Calculated volume per atom, lattice parameter b and lattice parameter c for crystals of space group Pccm

We calculated the volume per atom, lattice parameter b and lattice parameter c of 6 crystals of space group Pccm. The method was PBE. The program was VASP. The results are collected in the table below.

| crystal | volume per atom (Å³) | b (Å) | c (Å) |
|---|---|---|---|
| NaCuH2O2 | 9.8 | 5.819 | 6.26 |
| Mn4NiP | 11.5 | 5.545 | 4.70 |
| Cr4PtSi | 13.2 | 5.692 | 4.93 |
| NaCuH2S2 | 17.1 | 6.528 | 6.46 |
| NaCuH2Se2 | 20.5 | 6.503 | 6.71 |
| NaCuTe2H2 | 25.5 | 6.687 | 7.05 |

The volume per atom and the lattice parameter c tend to move together. Where the volume per atom is larger, the lattice parameter c is usually larger too. A few crystals may not follow this. Here is one exception. The volume per atom of Mn4NiP is 11.5 Å³, and that of NaCuH2O2 is 9.8 Å³. So Mn4NiP has the larger volume per atom. But the lattice parameter c of Mn4NiP is smaller: 4.70 Å, compared with 6.26 Å for NaCuH2O2. Consider NaCuH2O2 9.8 Å³, NaCuH2S2 17.1 Å³, NaCuH2Se2 20.5 Å³. From one crystal to the next, one element is replaced by the next heavier one in its group. Each time, the volume per atom increases. Which crystal has the largest volume per atom? The answer is NaCuTe2H2, with 25.5 Å³. The smallest volume per atom is found for NaCuH2O2, with 9.8 Å³.